## Results for crystals of three elements: minimum direct gaps

Calculations with rSCAN in VASP 6.6.1 gave the minimum direct gaps of 10 crystals of three elements, which are listed in the table. The crystal structures had been relaxed with rVV10 before these calculations. The mean atomic mass in the table was not a calculated result but followed from the formula.

```
crystal   structure  mean atomic mass (u)  minimum direct gap (eV)
AlBN2         P-6m2                  16.5                    2.913
Zn3GeO4         R3m                  41.6                    1.135
ZnGeO2       P2_1/m                  42.5                    1.849
ZnSnO2       P2_1/m                  54.0                    1.797
GeSn3O4          Cm                  61.6                    1.984
MgGe2Br6      P-3m1                  72.1                    2.645
W3MoS8        P-6m2                  75.3                    1.425
CdGe2Br6      P-3m1                  81.9                    2.534
GeSnSe2      Pmc2_1                  87.3                    1.189
HgGe2Br6      P-3m1                  91.7                    2.066
```

The largest minimum direct gap in the table belonged to AlBN2 (2.913 eV), the smallest to Zn3GeO4 (1.135 eV). Across the entries, the minimum direct gap and the mean atomic mass varied without a clear pattern between them. The mean minimum direct gap was 2.415 eV for the 3 crystals that contain bromine and 1.756 eV for all other entries.